### Calculated density of states near the Fermi level, formation energy and volume per atom for crystals that contain gallium

We ran PBE calculations in VASP 6.6.1 for 11 crystals that contain gallium, and the table gives their density of states near the Fermi level, formation energy and volume per atom. The column for mean atomic mass is taken from the formula, not from the calculations. With PBE, volumes tend to come out slightly too large, which makes the densities slightly too low.

| crystal | DOS within 0.2 eV of the Fermi level (states/eV per atom) | formation energy (eV/atom) | mean atomic mass (u) | volume per atom (Å³) |
|---|---|---|---|---|
| LiGaAg2 (Heusler) | 0.281 | -0.2299 | 73 | 16.21 |
| GaHg3 (P6_3/mmc) | 0.343 | 0.0616 | 168 | 25.16 |
| GaInBi2 (R-3m) | 0.637 | 0.0946 | 151 | 29.31 |
| GaAlSb2 (C2/m) | 0.346 | 0.0391 | 85 | 23.88 |
| GaIn7 (Cmmm) | 0.457 | 0.0135 | 109 | 26.44 |
| AlGa2As2N (P3m1) | 0.105 | -0.2137 | 55 | 19.45 |
| V3Ga (P6_3/mmc) | 1.436 | -0.0943 | 56 | 13.90 |
| LaAl2Ga2 (P-3m1) | 0.504 | -0.3382 | 66 | 23.18 |
| Al3GaAu2 (Pmmm) | 0.390 | -0.1202 | 91 | 19.38 |
| Al2Ga (CdI2 type) | 0.376 | 0.0210 | 41 | 17.10 |
| Ga2PN (R3m) | 0.079 | -0.1832 | 46 | 16.16 |

There is a tendency for the mean atomic mass to be higher in crystals whose volume per atom is larger. An exception appears with AlGa2As2N (volume per atom 19.45 Å³, mean atomic mass 55 u) and LiGaAg2 (volume per atom 16.21 Å³, mean atomic mass 73 u): the crystal with the larger volume per atom, AlGa2As2N, has the lower mean atomic mass. The same happens for Al2Ga and V3Ga. Although Al2Ga has the larger volume per atom of the two (17.10 Å³ for Al2Ga, 13.90 Å³ for V3Ga), its mean atomic mass is lower, with 41 u against 56 u for V3Ga. GaInBi2 tops the table in volume per atom with 29.31 Å³, while V3Ga comes last with 13.90 Å³.